This table holds calculated values for 10 crystals of space group Pm that contain oxygen. It gives their formation energy and band gap. PBE in Quantum ESPRESSO 7.5 was used.

```
crystal      formation energy (eV/atom)  band gap (eV)
La2YScO6                          -3.41           3.51
Ba3SrZr4O12                       -3.28           3.34
TiSnPb2O6                         -1.80           1.87
Hf4TeS3O20                        -2.11           1.78
Mg3Zn5O8                          -1.85           1.57
LiAgCO3                           -1.26           1.55
Mg3Cd5O8                          -1.58           0.62
SiGePb2O8                         -1.30           0.16
Ta3Nb3S4O4                        -1.40           0.00
Mg3Hg5O8                          -1.06           0.00
```

Crystals with a higher formation energy mostly have a smaller band gap. Compare LiAgCO3 and Ta3Nb3S4O4. LiAgCO3 has a higher formation energy, -1.26 eV/atom against -1.40 eV/atom. Yet its band gap is larger, 1.55 eV against 0.00 eV. Consider Mg3Zn5O8 -1.85 eV/atom, Mg3Cd5O8 -1.58 eV/atom, Mg3Hg5O8 -1.06 eV/atom. One element goes down a group from each crystal to the next. The formation energy rises every time. The formation energy is highest for Mg3Hg5O8 (-1.06 eV/atom) and lowest for La2YScO6 (-3.41 eV/atom).

The results say nothing about whether each crystal can be made. Some of them exist only on paper.